Crystals of space group P1: formation energy, density and volume per atom

For 12 crystals of space group P1, formation energy, density and volume per atom were computed at the MACE-MPA-0 level using MACE and are summarized in the table.

| crystal | formation energy (eV/atom) | density (g/cm³) | volume per atom (Å³) |
|---|---|---|---|
| NaLi7B4O10 | −2.3664 | 2.1 | 9.86 |
| K4Zn3CdO6 | −1.4186 | 4.0 | 16.59 |
| ZrHfTi2O8 | −3.3928 | 6.1 | 11.22 |
| GeCO4 | −1.3733 | 3.1 | 13.17 |
| Ba4Se3S5 | −1.3894 | 4.1 | 32.14 |
| HfSi2GeO8 | −2.7169 | 5.9 | 10.22 |
| MgZn3Si4N8 | −0.9449 | 4.3 | 10.69 |
| ZrHf2Si3N8 | −1.1373 | 6.5 | 11.71 |
| Al2Ga2SiGeO10 | −2.5186 | 3.9 | 12.04 |
| Ba4Si3GeO12 | −2.9524 | 4.4 | 17.06 |
| SiGeSO3 | −1.8586 | 2.9 | 17.55 |
| TaNb3P4 | −0.9485 | 7.8 | 15.53 |

The highest formation energy is found for MgZn3Si4N8, the lowest formation energy for ZrHfTi2O8. Within this table, formation energy does not follow density in any evident way.